**Calculated density and volume per atom of crystals of space group P3m1**

We look at 17 crystals of space group P3m1. The table gives their density and volume per atom. The values were calculated in VASP 6.6.1 with rev-vdW-DF2. Note the mean atomic mass column. It is taken from the formula, not from the calculations.

```json
[
  {"crystal": "PtMoTe3Se", "density (g/cm³)": 8.6, "mean atomic mass (u)": 125, "volume per atom (Å³)": 24.3},
  {"crystal": "TaWTeS3", "density (g/cm³)": 8.0, "mean atomic mass (u)": 98, "volume per atom (Å³)": 20.2},
  {"crystal": "PtSi2SnC2", "density (g/cm³)": 8.0, "mean atomic mass (u)": 66, "volume per atom (Å³)": 13.7},
  {"crystal": "TaW3SeS7", "density (g/cm³)": 7.7, "mean atomic mass (u)": 86, "volume per atom (Å³)": 18.6},
  {"crystal": "ZrHf2Te2Se4", "density (g/cm³)": 7.1, "mean atomic mass (u)": 113, "volume per atom (Å³)": 26.5},
  {"crystal": "HfNbMoSe6", "density (g/cm³)": 7.1, "mean atomic mass (u)": 93, "volume per atom (Å³)": 22.0},
  {"crystal": "TiMoC", "density (g/cm³)": 6.9, "mean atomic mass (u)": 52, "volume per atom (Å³)": 12.5},
  {"crystal": "CuGeSb2Te5", "density (g/cm³)": 6.7, "mean atomic mass (u)": 113, "volume per atom (Å³)": 28.2},
  {"crystal": "Ga3SbN2", "density (g/cm³)": 6.0, "mean atomic mass (u)": 60, "volume per atom (Å³)": 16.6},
  {"crystal": "SiGeSn3C3", "density (g/cm³)": 5.9, "mean atomic mass (u)": 62, "volume per atom (Å³)": 17.2},
  {"crystal": "MoSn3Se6S2", "density (g/cm³)": 5.9, "mean atomic mass (u)": 83, "volume per atom (Å³)": 23.2},
  {"crystal": "Ge2Sn2TeSe4S3", "density (g/cm³)": 5.4, "mean atomic mass (u)": 77, "volume per atom (Å³)": 23.8},
  {"crystal": "CoSO", "density (g/cm³)": 5.0, "mean atomic mass (u)": 36, "volume per atom (Å³)": 11.9},
  {"crystal": "Si3GeSnC3", "density (g/cm³)": 4.5, "mean atomic mass (u)": 39, "volume per atom (Å³)": 14.3},
  {"crystal": "CdSiNCl", "density (g/cm³)": 4.4, "mean atomic mass (u)": 47, "volume per atom (Å³)": 18.0},
  {"crystal": "Al2Ge2Se2S3", "density (g/cm³)": 4.1, "mean atomic mass (u)": 50, "volume per atom (Å³)": 20.2},
  {"crystal": "Ga2PBr", "density (g/cm³)": 3.7, "mean atomic mass (u)": 63, "volume per atom (Å³)": 28.1}
]
```

- PtMoTe3Se has the highest density in the table, 8.6 g/cm³. The lowest density belongs to Ga2PBr, with 3.7 g/cm³.
- Crystals with a higher density mostly have a higher mean atomic mass as well.
- The trend fails for PtSi2SnC2 and CuGeSb2Te5. Their density values are 8.0 g/cm³ and 6.7 g/cm³. Their mean atomic mass values are 66 u and 113 u. The mean atomic mass of PtSi2SnC2 is lower, although its density is higher.
- CuGeSb2Te5 has heavier atoms than PtSi2SnC2, yet it is less dense. The reason is the volume per atom, which is 28.2 Å³ for CuGeSb2Te5 and 13.7 Å³ for PtSi2SnC2. Since density is mean atomic mass divided by this volume, the extra room decides the result.
- The tendency fails for TiMoC and Ge2Sn2TeSe4S3 too. For TiMoC, the density is 6.9 g/cm³. For Ge2Sn2TeSe4S3, it is 5.4 g/cm³. So TiMoC has the higher density. But the mean atomic mass of TiMoC is 52 u, and that of Ge2Sn2TeSe4S3 is 77 u. The mean atomic mass of TiMoC is therefore lower.
- The volume per atom of Ge2Sn2TeSe4S3 is 23.8 Å³, and that of TiMoC is 12.5 Å³. Density is mean atomic mass over volume per atom. The larger volume more than makes up for the heavier atoms, so Ge2Sn2TeSe4S3 is the less dense of the two.
- Take the 5 crystals that contain tellurium. Their density is 7.2 g/cm³ on average. The remaining crystals average 5.8 g/cm³.